**Mean nearest-neighbour distance and density for a set of crystals that contain oxygen**

Collected here are the mean nearest-neighbour distance and density of 12 crystals that contain oxygen, as obtained from MACE-MPA-0 calculations in MACE 0.3.16. The mean atomic mass follows from the chemical formula alone and is not a result of the calculations.

| crystal | structure | mean atomic mass (u) | mean nearest-neighbour distance (Å) | density (g/cm³) |
|---|---|---|---|---|
| Sr3ZrHf2O9 | Cmmm | 57.0 | 2.2326 | 6.577 |
| Sr3Zr2RuO9 | P-3m1 | 46.0 | 2.2047 | 5.468 |
| CdSnO3 | Cm | 55.8 | 2.1111 | 7.048 |
| Lu3Y3Ta2O14 | C2 | 62.6 | 2.0918 | 7.826 |
| KLiNbBiO6 | R3 | 44.4 | 2.0889 | 5.324 |
| NaAl3Ag2O6 | C2/m | 34.6 | 2.0882 | 5.388 |
| Ga4CdSnO8 | F-43m | 45.6 | 2.0747 | 6.128 |
| ZrHfNb2O8 | Amm2 | 48.6 | 2.0615 | 7.220 |
| CsLiTa2O6 | Amm2 | 59.8 | 2.0269 | 7.238 |
| Zn5CdO6 | P3m1 | 44.6 | 2.0163 | 5.655 |
| Ti3VO8 | P-4m2 | 26.9 | 1.9535 | 3.805 |
| TiGe3O8 | P3m1 | 32.8 | 1.7441 | 2.451 |

Where the mean atomic mass is higher, the density is mostly higher too. Against this trend, Sr3ZrHf2O9 has a higher mean atomic mass than ZrHfNb2O8 (57.0 u and 48.6 u), but a density that is lower, 6.577 g/cm³ as opposed to 7.220 g/cm³. Despite having heavier atoms, Sr3ZrHf2O9 is less dense than ZrHfNb2O8. This follows entirely from the room those atoms occupy: 14.39 Å³ per atom, whereas ZrHfNb2O8 needs only 11.18 Å³. At one end of the range lies Lu3Y3Ta2O14, with a density of 7.826 g/cm³. At the other lies TiGe3O8, with 2.451 g/cm³. Some of these crystals exist only on paper, and calculations like these do not show which of them can be made.